The table lists the maximum gap near the Fermi level and distance to the site's neighbours of 11 point defects in crystals that contain germanium. All values were calculated with r2SCAN+D3(BJ) in the unnamed plane-wave code.

| crystal | crystal structure | defect | max. gap near the Fermi level (eV) | mean distance to neighbours (Å) |
|---|---|---|---|---|
| Mg2SiGeN4 | P2_1 | Bi-doped, cell of 32 atoms | 1.2 | 2.443 |
| Cd2SiGeO6 | R3 | Sb-doped, cell of 40 atoms | 2.3 | 2.004 |
| Si2GeN4 | Imma | S-doped, cell of 28 atoms | 1.6 | 2.206 |
| GeS2 | P4_2/nmc | Sn-doped, cell of 24 atoms | 1.5 | 2.395 |
| ZnCu2GeS4 | Pmn2_1 | 25% Ga | 0.6 | 2.294 |
| MgGeN2 | Pna2_1 | B-doped, cell of 32 atoms | 3.0 | 1.614 |
| ZnGeN2 | Pna2_1 | F-doped, cell of 32 atoms | 2.4 | 2.213 |
| MgGeP2 | I-42d | Ag-doped, cell of 40 atoms | 1.2 | 2.482 |
| GeO2 | P4_12_12 | Nb-doped, cell of 24 atoms | 4.3 | 1.870 |
| ZrGeTe4 | Cmc2_1 | Bi-doped, cell of 36 atoms | 0.3 | 3.020 |
| Cu2GeSe2S | Cmc2_1 | P-doped, cell of 36 atoms | 0.3 | 2.254 |

The table shows an inverse link. A larger maximum gap near the Fermi level mostly comes with a smaller distance to the site's neighbours. Compare Bi-doped Mg2SiGeN4 with P-doped Cu2GeSe2S. The maximum gap near the Fermi level is larger for Bi-doped Mg2SiGeN4 (1.2 eV) than for P-doped Cu2GeSe2S (0.3 eV). Still, the distance to the site's neighbours of Bi-doped Mg2SiGeN4 is larger, at 2.443 Å against 2.254 Å.